**Band gaps for crystals with the zinc-blende structure**

This table holds calculated band gaps for 12 crystals with the zinc-blende structure. The calculations used PBEsol as implemented in VASP. Geometries come from an earlier relaxation with PBE. Unlike the other columns, the mean atomic mass follows directly from the formula.

| crystal | band gap (eV) | mean atomic mass (u) |
|---|---|---|
| HgTe | 0.0 | 164.1 |
| AlAs | 1.4 | 51.0 |
| InN | 0.0 | 64.4 |
| TiC | 0.4 | 29.9 |
| InP | 0.3 | 72.9 |
| SiC | 1.3 | 20.0 |
| InAs | 0.0 | 94.9 |
| FeGe | 0.0 | 64.2 |
| ZnTe | 1.0 | 96.5 |
| BAs | 1.1 | 42.9 |
| GeC | 1.5 | 42.3 |
| AlN | 3.2 | 20.5 |

Along InN 0.0 eV, InP 0.3 eV, InAs 0.0 eV, one element moves down its group, and the band gap goes up at some steps and down at others. A larger band gap mostly goes with a lower mean atomic mass in this table. Compare ZnTe and FeGe: band gap 1.0 eV against 0.0 eV, mean atomic mass 96.5 u against 64.2 u. Despite the larger band gap, ZnTe has the higher mean atomic mass. The mean band gap is 0.1 eV among the 3 crystals that contain indium and 1.1 eV among the others. With PBEsol, calculated band gaps tend to come out smaller than in experiment.